PET-MAD-S 1.6 calculations in UPET 0.3.1 give the density, mean nearest-neighbour distance and lattice parameter c of the 13 crystals of space group C222 that contain oxygen listed here.

```
crystal	density (g/cm³)	mean nearest-neighbour distance (Å)	c (Å)
MgZn3Cd2O6	5.71	2.01	4.71
V2O	5.94	1.97	4.79
Ti3SiO8	3.92	1.84	5.24
HfTi3O8	5.18	1.94	5.43
ZrHfTi2O8	5.34	1.98	5.52
Hf3NbO8	7.54	2.05	5.64
Si2GeO6	2.86	1.62	5.65
HfSn3O8	6.66	2.06	5.65
ZrHfW2O8	8.27	2.02	5.67
Zr3HfO8	5.61	2.07	5.68
Si3Sn9O16	5.82	1.92	5.72
TiSi2O6	2.37	1.64	5.80
Si2SnO6	3.09	1.65	5.87
```

The highest density in the table belongs to ZrHfW2O8, 8.27 g/cm³, the lowest to TiSi2O6, 2.37 g/cm³. Crystals with a larger mean nearest-neighbour distance mostly have a higher density as well.

Against this tendency, ZrHfTi2O8 has a larger mean nearest-neighbour distance than Si3Sn9O16 (1.98 Å against 1.92 Å) and yet a lower density (5.34 g/cm³ against 5.82 g/cm³). Zr3HfO8 and V2O also run against the tendency, since the mean nearest-neighbour distance is larger for Zr3HfO8 (2.07 Å against 1.97 Å) but the density of Zr3HfO8 (5.61 g/cm³) is lower than that of V2O (5.94 g/cm³). Averaged over the 5 crystals that contain silicon, the density is 3.61 g/cm³, against 6.28 g/cm³ for the others. The mean nearest-neighbour distance hardly differs between MgZn3Cd2O6 (2.01 Å) and ZrHfW2O8 (2.02 Å), while the density does (5.71 g/cm³ against 8.27 g/cm³).